Point defects in crystals that contain aluminium and their calculated change in volume per atom, substitution energy and distance to the site's neighbours

The table lists the change in volume per atom, substitution energy and distance to the site's neighbours of 7 point defects in crystals that contain aluminium, calculated with PET-OMat-S in UPET.

| crystal | crystal structure | defect | change in volume (%) | substitution energy (eV) | mean distance to neighbours (Å) |
|---|---|---|---|---|---|
| Al2CuPt | P4mm | Ni-doped, cell of 32 atoms | -1.041 | 0.617 | 2.67 |
| TiAl2 | I4_1/amd | Zn-doped, cell of 24 atoms | -0.283 | 0.301 | 2.82 |
| Al2AsP | P-4m2 | Ti-doped, cell of 32 atoms | 0.583 | 0.804 | 2.43 |
| KNa3Al2In2 | P-4m2 | Sn-doped, cell of 32 atoms | 0.626 | -0.235 | 3.26 |
| Zr3AlIn2 | P4/mmm | Tl-doped, cell of 24 atoms | 1.419 | 1.033 | 3.07 |
| AlGa4As5 | R3m | Sn-doped, cell of 40 atoms | 1.501 | 0.860 | 2.64 |
| Al3Ga5N8 | P3m1 | Hg-doped, cell of 48 atoms | 1.865 | 4.735 | 2.24 |

The substitution energy ranges from -0.235 eV for Sn-doped KNa3Al2In2 to 4.735 eV for Hg-doped Al3Ga5N8. A higher substitution energy is, for the most part, accompanied by a larger change in volume per atom. The tendency does not hold for Ni-doped Al2CuPt compared with Sn-doped KNa3Al2In2. Although the substitution energy of Ni-doped Al2CuPt is higher, 0.617 eV as opposed to -0.235 eV, its change in volume per atom of -1.041 % is smaller than the 0.626 % of Sn-doped KNa3Al2In2. All defects are neutral, and their energies refer to atoms exchanged with the pure elements.